# Point defects in crystals that contain magnesium: distance to the site's neighbours and change in volume per atom

For 17 point defects in crystals that contain magnesium, the distance to the site's neighbours and change in volume per atom were calculated with PET-OMat-S in UPET 0.3.1. The values are given below.

```
crystal     crystal structure                      defect  mean distance to neighbours (Å)  change in volume (%)
Mg3ZnSe4                 R-3m                      25% Br                           3.1799                10.441
MgHgTeSe                  R3m   I-doped, cell of 32 atoms                           3.1014                 0.994
MgMn2Te3                P-3m1  Cu-doped, cell of 36 atoms                           2.9136                -1.129
MgCuSi                  P-62m                    16.7% Mn                           2.9048                -3.703
Mg3P2                    Ia-3  Te-doped, cell of 40 atoms                           2.8841                 1.972
Mg3AlPt2                Fd-3m  Fe-doped, cell of 24 atoms                           2.7717                -1.091
Mg2CdHgTe4               P3m1  Ga-doped, cell of 32 atoms                           2.7333                -0.642
MgZn2Te3                 Imm2  Al-doped, cell of 30 atoms                           2.6761                 0.648
LiMgP            half-Heusler  As-doped, cell of 48 atoms                           2.6445                 0.598
MgCdSn2P4                 I-4  In-doped, cell of 32 atoms                           2.6047                 0.265
MgFeB4                 P6/mmm  Li-doped, cell of 24 atoms                           2.4792                -0.979
Mg2ScGa3O8                 Cm  Pb-doped, cell of 28 atoms                           2.2031                 6.222
Mg3MnO4                  C2/m  Ni-doped, cell of 48 atoms                           2.1554                -0.958
Mg4CdO5                 I-4m2                       10% N                           2.0636                 1.350
Mg2TiGeO6                  R3  Al-doped, cell of 40 atoms                           1.9476                -0.412
MgZnCd2O4                P3m1  Ga-doped, cell of 32 atoms                           1.8985                -1.919
MgBi2O6              P4_2/mnm   P-doped, cell of 36 atoms                           1.5051                10.995
```

Of all entries, the distance to the site's neighbours is largest for Mg3ZnSe4 with 25% Br, at 3.1799 Å, and smallest for P-doped MgBi2O6, at 1.5051 Å. No clear relation between the distance to the site's neighbours and the change in volume per atom is seen in this table. Split by whether they contain oxygen, the crystals give mean distances to the site's neighbours of 1.9622 Å (6 crystals) and 2.8085 Å (the rest).